The following table collects the calculated change in volume per atom, distance to the site's neighbours and gap between filled and empty levels of 8 point defects in crystals that contain tantalum. The calculations were carried out in the unnamed plane-wave code at the r2SCAN level.

\begin{tabular}{lrrrrr}
\hline
crystal & crystal structure & defect & change in volume (\%) & mean distance to neighbours (Å) & gap between filled and empty levels (eV) \\
\hline
Ta2NiO6 & P4\_2/mnm & 12.5\% Cr & -0.11 & 2.009 & 0.0 \\
MgTa2O6 & P4\_2/mnm & Cu-doped, cell of 36 atoms & 0.01 & 2.103 & 0.8 \\
Ta2O5 & Cmmm & 2\% Se & 0.21 & 2.541 & 1.8 \\
TaAs & I4\_1md & Zr-doped, cell of 36 atoms & 0.78 & 2.663 & 0.0 \\
K3TaO8 & I-42m & Rb-doped, cell of 24 atoms & 1.79 & 2.769 & 3.9 \\
Ca2Ta2O7 & Fd-3m & P-doped, cell of 44 atoms & 3.14 & 2.375 & 0.5 \\
Ba2LaTaO6 & R-3 & S-doped, cell of 30 atoms & 3.38 & 2.554 & 3.3 \\
LaTaO4 & Cmc2\_1 & 12.5\% Se & 12.93 & 2.723 & 2.3 \\
\hline
\end{tabular}

Of all crystals listed, Rb-doped K3TaO8 has the largest distance to the site's neighbours (2.769 Å) and Ta2NiO6 with 12.5% Cr the smallest (2.009 Å). Crystals with a larger distance to the site's neighbours tend to have a larger change in volume per atom as well. An exception is Zr-doped TaAs compared with P-doped Ca2Ta2O7. Although Zr-doped TaAs has the larger distance to the site's neighbours, 2.663 Å against 2.375 Å, its change in volume per atom of 0.78 % is smaller than the 3.14 % of P-doped Ca2Ta2O7.